This table gives calculated shear modulus, mean nearest-neighbour distance and transverse speed of sound for 10 crystals that contain fluorine. The method is PET-MAD-S 1.6, and the program is UPET.

| crystal | structure | shear modulus (GPa) | mean nearest-neighbour distance (Å) | transverse speed of sound (km/s) |
|---|---|---|---|---|
| Sr2CdSe2F2 | P-4m2 | 28.7 | 2.57 | 2.4 |
| CaPbF4 | P4/mmm | 30.2 | 2.43 | 2.3 |
| Ba2BrClF2 | P2_1/m | 19.1 | 2.87 | 2.0 |
| Sn3PbF8 | Pm-3m | 21.8 | 2.52 | 1.9 |
| BaCdBiF | P4/nmm | 17.0 | 2.83 | 1.5 |
| CsPbCl2F | Cmmm | 11.7 | 2.84 | 1.6 |
| Cs2LiGaHF5 | Cm | 12.0 | 2.10 | 1.7 |
| CsRbNaScF6 | P4/nmm | 23.7 | 2.25 | 2.4 |
| CaLiInF6 | P-31c | 28.3 | 2.06 | 2.7 |
| Na2MgF4 | I4/mmm | 34.9 | 2.01 | 3.5 |

In general, the shear modulus is higher where the transverse speed of sound is higher, though not in every case. Compare CaLiInF6 with CaPbF4: a higher transverse speed of sound for CaLiInF6 (2.7 km/s against 2.3 km/s) comes with a lower shear modulus (28.3 GPa against 30.2 GPa). Of all entries, Na2MgF4 shows the highest transverse speed of sound and BaCdBiF the lowest transverse speed of sound.